## Computed values: minimum direct gaps of crystals that contain sulfur

Calculations with vdW-DF-cx in VASP gave the minimum direct gaps of 12 crystals that contain sulfur. These values are collected in the table. The structures used here come from an earlier relaxation with PBEsol. The column of mean atomic mass is not output of the calculations. It is taken from the formula.

| crystal | mean atomic mass (u) | minimum direct gap (eV) |
|---|---|---|
| Na2CdSnS4 (I-42m) | 50.67 | 2.1 |
| GaCu2BS4 (I-4) | 41.98 | 1.9 |
| CdPbS2 (P3m1) | 95.93 | 1.8 |
| Cd4SiS6 (Cc) | 60.92 | 1.5 |
| Rb2Pt3S4 (Fmmm) | 98.27 | 1.5 |
| CdZnS2 (R3m) | 60.48 | 1.3 |
| Rb2Pd3S4 (Fmmm) | 68.72 | 1.2 |
| Mg3HgTeS3 (Cm) | 62.16 | 1.0 |
| Zn5HgS6 (P3m1) | 59.99 | 1.0 |
| Rb2Ni3S4 (Fmmm) | 52.81 | 0.9 |
| Zn5SnS6 (P3m1) | 53.16 | 0.8 |
| CdHgS2 (P3m1) | 94.28 | 0.2 |

Na2CdSnS4 has the largest minimum direct gap in the table, at 2.1 eV. CdHgS2 has the smallest, at 0.2 eV. The minimum direct gap and the mean atomic mass are not clearly related here. 3 crystals in the table contain mercury. Their mean minimum direct gap is 0.7 eV. The others average 1.4 eV.